Computed maximum zone-centre phonon frequency without LO shift and volume per atom of crystals that contain gallium

The table below lists the maximum zone-centre phonon frequency without LO shift and volume per atom of 9 crystals that contain gallium, all calculated with PBE in CP2K 2026.2.

| crystal | max. phonon at Γ, no LO shift (cm⁻¹) | volume per atom (Å³) |
|---|---|---|
| Y2GaAg (P4/mmm) | 146 | 23.6 |
| GaCuSe2 (I-42d) | 221 | 23.0 |
| GaCo (CsCl type) | 230 | 12.1 |
| GaCuSi (half-Heusler) | 251 | 16.4 |
| GaInTeSe (Fmmm) | 256 | 29.6 |
| ScGaAu2Se4 (P-3m1) | 291 | 26.0 |
| GaInSbP (P3m1) | 314 | 28.4 |
| Ga4C (R-3m) | 353 | 16.3 |
| Y3GaO6 (R3) | 589 | 13.5 |

Across these crystals, the maximum zone-centre phonon frequency without LO shift and the volume per atom do not appear to be related in any obvious way. Of the crystals in the table, 3 contain selenium. Their mean volume per atom is 26.2 Å³, while that of the others is 18.4 Å³. GaCuSi and GaInTeSe have almost the same maximum zone-centre phonon frequency without LO shift (251 cm⁻¹ and 256 cm⁻¹), but their volume per atom differs clearly: 16.4 Å³ against 29.6 Å³. The volume per atom ranges from 12.1 Å³ for GaCo up to 29.6 Å³ for GaInTeSe. Calculations of this kind do not show whether all of these crystals can be made, and some of them exist only on paper.